The table lists density and elastic constant C12 for 18 crystals that contain carbon. We compute all values with PET-OMat-S+D3(BJ) in UPET.

```
crystal	structure	density (g/cm³)	C12 (GPa)
LiGaC	half-Heusler	4.947	12.20
K4PbSeC	R3m	2.932	12.47
K4PbCS	R3m	2.770	12.52
Na2PdC2	P-3m1	3.338	22.16
LiInC	half-Heusler	5.770	27.12
CO2	P4_12_12	3.175	29.88
LiTlC	half-Heusler	8.856	31.94
SiGeSn4C4	I-4	6.271	60.62
Ga4SeC2S	I-4	5.247	65.05
SnC	zinc blende	6.769	87.17
Si7SnC8	P3m1	3.906	95.70
Si3GeC4	P3m1	3.988	104.77
TiSiC2	R3m	3.565	108.71
Sc4C3	R-3m	3.266	112.46
ZrC	zinc blende	5.314	123.74
NbGaC2	P6_3mc	5.736	138.59
TiC	zinc blende	3.844	143.38
Si3C3N8	R3	3.100	157.82
```

For the elastic constant C12, Si3C3N8 leads the table with 157.82 GPa, and LiGaC comes last with 12.20 GPa. We find no clear link between the elastic constant C12 and the density for these crystals. The 3 crystals that contain lithium have a mean elastic constant C12 of 23.75 GPa. The others average 85.00 GPa.